**Results for crystals that contain bismuth: calculated minimum direct gaps**

Listed below are the minimum direct gaps of 15 crystals that contain bismuth, as obtained from calculations at the WC level with Quantum ESPRESSO 7.5. The geometries were taken from an earlier relaxation with r2SCAN. It should be added that the mean atomic mass follows from the formula alone and is not an outcome of the calculations.

| crystal | structure | minimum direct gap (eV) | mean atomic mass (u) |
|---|---|---|---|
| NaLiHf4Bi2O12 | Pm | 3.62 | 67.7 |
| AlBiO3 | R3c | 2.92 | 56.8 |
| La2Al3BiO9 | P-3m1 | 2.92 | 47.4 |
| BiBr3 | P6_3/m | 2.81 | 112.2 |
| LaAl2BiO6 | P-3m1 | 2.47 | 49.8 |
| BaTa2Bi2O9 | I4/mmm | 2.45 | 75.8 |
| YBiO3 | P-3m1 | 2.29 | 69.2 |
| Ti3Bi4O12 | I4/mmm | 2.21 | 61.7 |
| ScBiO3 | R-3c | 2.04 | 60.4 |
| BiSbO4 | Cmmm | 1.96 | 65.8 |
| Ca2TaBiO6 | Fm-3m | 1.85 | 56.6 |
| TaAl2BiO8 | P2 | 1.59 | 47.7 |
| NbBiO4 | Cmmm | 1.40 | 61.0 |
| SrBiO3 | P2_1/c | 1.15 | 68.9 |
| GeBi2Te2S2 | Cm | 0.31 | 115.7 |

With a minimum direct gap of 3.62 eV, NaLiHf4Bi2O12 stands at the top of the set. GeBi2Te2S2 stands at the bottom, with 0.31 eV. Within this set, the mean atomic mass offers no reliable guide to the minimum direct gap.